The mean nearest-neighbour distance and basal-plane Drude plasma energy were calculated for 10 crystals of space group P3m1. The method is PBEsol. The program is VASP 6.6.1.

| crystal | mean nearest-neighbour distance (Å) | basal-plane Drude plasma energy (eV) |
|---|---|---|
| WSiC2 | 1.930 | 3.754 |
| HfCrC | 2.077 | 3.584 |
| TiNbCN | 2.189 | 4.094 |
| VMoSiC | 2.224 | 3.787 |
| Al3CoNiIr | 2.487 | 4.828 |
| AlCoAg2 | 2.564 | 5.323 |
| In2Cu2Au | 2.589 | 7.367 |
| InNi3AgBi | 2.604 | 4.988 |
| In3NiPd | 2.680 | 5.742 |
| TiNbGe | 2.724 | 4.415 |

The mean nearest-neighbour distance ranges from 1.930 Å for WSiC2 to 2.724 Å for TiNbGe. The basal-plane Drude plasma energy and the mean nearest-neighbour distance tend to rise together. A higher basal-plane Drude plasma energy mostly goes with a larger mean nearest-neighbour distance. One exception is AlCoAg2. It has a higher basal-plane Drude plasma energy than TiNbGe (5.323 eV against 4.415 eV), but a smaller mean nearest-neighbour distance (2.564 Å against 2.724 Å).